## Results for volume per atom, density of states near the Fermi level and Fermi velocity of crystals of space group I4/mmm

Calculated values of the volume per atom, density of states near the Fermi level and Fermi velocity are given below for 8 crystals of space group I4/mmm. They were obtained with LDA, using SIESTA. The mean atomic mass given in the table is not a result of the calculations but follows directly from the formula.

| crystal | volume per atom (Å³) | DOS within 0.2 eV of the Fermi level (states/eV per atom) | mean atomic mass (u) | mean Fermi velocity (×10⁵ m/s) |
|---|---|---|---|---|
| Cr2In | 13.839 | 0.9 | 72.9 | 2.957 |
| V2Sn | 15.148 | 0.6 | 73.5 | 3.420 |
| Pt3Re | 14.465 | 0.6 | 192.9 | 5.336 |
| Cu2Pt | 12.195 | 0.4 | 107.4 | 8.182 |
| Cu2Pd | 11.979 | 0.3 | 77.8 | 8.941 |
| Al2Pt | 14.674 | 0.2 | 83.0 | 9.703 |
| SnH2 | 12.022 | 0.2 | 40.2 | 11.264 |
| AlAu2 | 15.854 | 0.2 | 140.3 | 11.821 |

The highest Fermi velocity in the table is found for AlAu2 (11.821 ×10⁵ m/s), and the lowest Fermi velocity for Cr2In (2.957 ×10⁵ m/s). Crystals with a higher Fermi velocity tend to have a lower density of states near the Fermi level. Volumes obtained with LDA are usually slightly smaller than the measured ones, so the densities come out slightly too high.